## Calculated Young's modulus, lattice parameter b, minimum optical phonon frequency and maximum zone-centre phonon frequency without LO shift of crystals of space group C2/m that contain copper

The Young's modulus, lattice parameter b, minimum optical phonon frequency and maximum zone-centre phonon frequency without LO shift of 10 crystals of space group C2/m that contain copper are shown below. They were computed with LAMMPS 22 Jul 2025 at the MEAM level.

```
crystal  Young's modulus (GPa)   b (Å)  min. optical phonon at Γ (cm⁻¹)  max. phonon at Γ, no LO shift (cm⁻¹)
Cu2Pd5                     122  2.7502                               88                                 210.1
CoCu2                      160  2.5258                              105                                 234.1
NiCu6                      151  2.5443                              107                                 247.3
Ni2Cu5                     164  2.5349                              113                                 252.4
Ni3Cu4                     178  2.5253                              117                                 270.0
NiCu4                      156  2.5402                              129                                 248.9
Co2Cu                      184  2.5227                              130                                 252.6
CoCu4                      148  2.5377                              133                                 239.8
Co7Cu                      211  3.5630                              133                                 259.4
Ni2Cu3                     175  3.5780                              178                                 257.8
```

Ni2Cu3 has the largest lattice parameter b in the table (3.5780 Å). The smallest belongs to Co2Cu (2.5227 Å). The lattice parameter b does not follow the minimum optical phonon frequency in any clear way here.